We calculated the minimum direct gap, mean nearest-neighbour distance and effective hole mass of 8 crystals that contain gallium at the PBE level with ABINIT. The values are listed in the table below. The mean atomic mass listed in the table is not a calculated quantity but follows directly from the chemical formula.

| crystal | minimum direct gap (eV) | mean atomic mass (u) | mean nearest-neighbour distance (Å) | hole mass (mₑ) |
|---|---|---|---|---|
| Al3GaO6 (R3) | 4.602 | 24.7 | 1.89 | 1.84 |
| AlGaIn2O6 (R3) | 2.044 | 42.2 | 1.98 | 1.73 |
| Sr2GaSbO6 (Fm-3m) | 0.771 | 46.3 | 2.16 | 1.00 |
| Al2GaN3 (P6_3mc) | 3.048 | 27.6 | 1.92 | 0.81 |
| Al5GaN6 (R3) | 3.595 | 24.1 | 1.91 | 0.64 |
| Al3GaP2N2 (Pm) | 0.758 | 30.1 | 2.05 | 0.44 |
| Ga5As4P (I-4) | 0.421 | 67.9 | 2.44 | 0.07 |
| GaAlSb2 (P-4m2) | 0.351 | 85.1 | 2.69 | 0.07 |

Crystals with a larger mean nearest-neighbour distance generally have a smaller minimum direct gap, although the trend is not without exceptions. The trend does not hold for Sr2GaSbO6 and Al3GaP2N2. The mean nearest-neighbour distance is larger for Sr2GaSbO6 (2.16 Å) than for Al3GaP2N2 (2.05 Å), but the minimum direct gap of Sr2GaSbO6, 0.771 eV, is larger than the 0.758 eV of Al3GaP2N2. The mean nearest-neighbour distance ranges from 1.89 Å for Al3GaO6 to 2.69 Å for GaAlSb2.